## Overview of volume per atom, minimum direct gap and density in crystals of space group Imm2

This table collects calculated volume per atom, minimum direct gap and density for 7 crystals of space group Imm2. The calculations used PBE and were carried out in GPAW. The column for mean atomic mass is derived from the formula of each crystal and involves no calculation. Some of these crystals exist only on paper. Calculations of this kind do not tell whether all of them can be made.

| crystal | volume per atom (Å³) | mean atomic mass (u) | minimum direct gap (eV) | density (g/cm³) |
|---|---|---|---|---|
| HfTiPb2O6 | 13.8 | 73.68 | 2.8 | 8.88 |
| MgCd2S3 | 24.9 | 57.55 | 1.7 | 3.84 |
| HfTi2GeO8 | 11.0 | 39.57 | 1.5 | 5.95 |
| HfGeSn2O8 | 11.9 | 51.38 | 1.5 | 7.16 |
| B3PN2 | 7.8 | 15.24 | 0.7 | 3.25 |
| SrAl2PbO6 | 11.1 | 44.48 | 0.3 | 6.65 |
| Si2Ge3Sn | 24.4 | 65.46 | 0.3 | 4.46 |

The volume per atom ranges from 7.8 Å³ for B3PN2 to 24.9 Å³ for MgCd2S3. In general, a higher mean atomic mass goes with a larger volume per atom in this table. Compare HfTiPb2O6 and MgCd2S3: the mean atomic mass is 73.68 u for HfTiPb2O6 and 57.55 u for MgCd2S3, so HfTiPb2O6 has the higher mean atomic mass. Its volume per atom is nevertheless smaller, at 13.8 Å³ against 24.9 Å³. Of the crystals listed, 4 contain oxygen. Their mean volume per atom is 11.9 Å³, while the others average 19.0 Å³.